### Worked example: band gaps of crystals that contain indium

In this example, 6 crystals that contain indium are compared. Their band gaps were calculated with PBE+D3, using Quantum ESPRESSO 7.5. The crystal structures used here had been relaxed beforehand with a different method, PBE+D3(BJ). It should be kept in mind that the mean atomic mass follows from the formula and is not a result of the calculations.

```
crystal,structure,band gap (eV),mean atomic mass (u)
In2Te3,P-3m1,0.000,122.5
InTe,P-6m2,0.197,121.2
InAuCl4,C2/m,0.878,75.6
InCuCl4,R-3m,0.487,53.4
InSe,C2/m,0.579,96.9
In4Se3S,P-3m1,0.427,91.0
```

- For InAuCl4, the band gap is largest in the table, at 0.878 eV. For In2Te3, it is smallest, at 0.000 eV.
- In general, the band gap tends to be smaller where the mean atomic mass is higher. This is a tendency, not a strict rule.
- Not all crystals follow the trend, as InAuCl4 and InCuCl4 show. The mean atomic mass is higher for InAuCl4 (75.6 u versus 53.4 u), but the band gap of InAuCl4, 0.878 eV, is larger than that of InCuCl4, 0.487 eV.